This table covers defect formation energy and outward shift of the neighbours for 12 point defects in crystals that contain phosphorus. The numbers come from calculations. They were run in UPET 0.3.1 with PET-OMat-S.

```
crystal     crystal structure                                                                      defect  defect formation energy (eV)  mean outward shift of neighbours (Å)
Ga2AsP                  P-4m2                                          P-on-As antisite, cell of 32 atoms                          -0.2                                 -0.07
Al4As3P                 P-43m                                          Al-on-P antisite, cell of 64 atoms                           3.8                                  0.18
BaZn2P2                I4/mmm                                                Zn vacancy, cell of 24 atoms                           1.7                                  0.08
BP                       Imm2  B-on-P antisite, −1.2% biaxial strain in the (110) plane, cell of 32 atoms                           3.7                                 -0.15
Ga4As3P                   R3m                                                 P vacancy, cell of 31 atoms                           3.0                                 -0.12
WP2                      C2/m                                   P vacancy (8-fold site), cell of 35 atoms                           1.8                                  0.00
Au2PbP2                  Cmcm                                                Pb vacancy, cell of 29 atoms                           0.3                                  0.00
Al2AsP                    R3m                                   P vacancy (site 2 of 2), cell of 31 atoms                           3.9                                 -0.08
Al2Ga3InP6                 Cm                                   P vacancy (site 6 of 6), cell of 23 atoms                           3.4                                 -0.06
Al2Ga3P5                  R3m                           Ga-on-Al antisite (site 1 of 2), cell of 30 atoms                           0.4                                  0.01
LaFe4P12                 Im-3                                                 P vacancy, cell of 33 atoms                           3.3                                  0.12
AlGa4InP6                  Cm                            Ga-on-P antisite (site 2 of 6), cell of 24 atoms                           2.6                                  0.09
```

Compare the defect formation energy with the outward shift of the neighbours. No clear pattern appears.

The defects are neutral. Their energies refer to atoms exchanged with the pure elements.